Point defects in crystals that contain oxygen, computed distance to the site's neighbours and maximum atomic spin moment

20 point defects in crystals that contain oxygen are listed below with their distance to the site's neighbours and maximum atomic spin moment. All values were calculated with r2SCAN in VASP 6.6.1.

| crystal | crystal structure | defect | mean distance to neighbours (Å) | max. spin moment of an atom (μB) |
|---|---|---|---|---|
| MgMnO3 | R-3 | Sn-doped, cell of 40 atoms | 2.0669 | 3.40 |
| VCrO4 | Cmcm | 16.7% Hf | 1.9294 | 2.78 |
| NbCrO4 | I-4m2 | 12.5% N | 1.9337 | 2.54 |
| VO2 | P4_2/mnm | 25% W | 1.9308 | 1.68 |
| Ba6Ni5O15 | R32 | Pt-doped, cell of 26 atoms | 2.0268 | 1.61 |
| YVO4 | I4_1/amd | Ru-doped, cell of 36 atoms | 1.8116 | 0.69 |
| Zn3CdO4 | Pm | Cu-doped, cell of 32 atoms | 1.9989 | 0.66 |
| SbAsO4 | – | N-doped, sheet, cell of 24 atoms | 1.8086 | 0.60 |
| K2TaSbO6 | P4/mmm | 16.7% N | 2.0134 | 0.60 |
| ZnSiO3 | R3m | 16.7% N | 1.8074 | 0.55 |
| Mg4Zn3O7 | R3m | 8.33% Ag | 2.2603 | 0.42 |
| GeO2 | Pbcn | 25% Ag | 2.0557 | 0.36 |
| TaVO5 | Pnma | W-doped, cell of 28 atoms | 1.7762 | 0.34 |
| SrCu2O2 | I4_1/amd | 12.5% N | 1.7981 | 0.33 |
| YAlO3 | R32 | Sn-doped, cell of 40 atoms | 2.2266 | 0.31 |
| K2MoO4 | spinel | 12.5% V | 1.7213 | 0.24 |
| CdCO3 | R-3c | 12.5% B | 1.3637 | 0.22 |
| SiO2 | P6_322 | H-doped, cell of 36 atoms | 1.7891 | 0.20 |
| K3TaO8 | I-42m | Sr-doped, cell of 24 atoms | 2.5278 | 0.12 |
| Zr3HfO8 | P-4m2 | 8.33% Y | 2.2505 | 0.05 |

The maximum atomic spin moment and the distance to the site's neighbours show no consistent connection here. For Sr-doped K3TaO8 the distance to the site's neighbours is 2.5278 Å, the largest distance to the site's neighbours listed. For CdCO3 with 12.5% B it is 1.3637 Å, the smallest distance to the site's neighbours listed.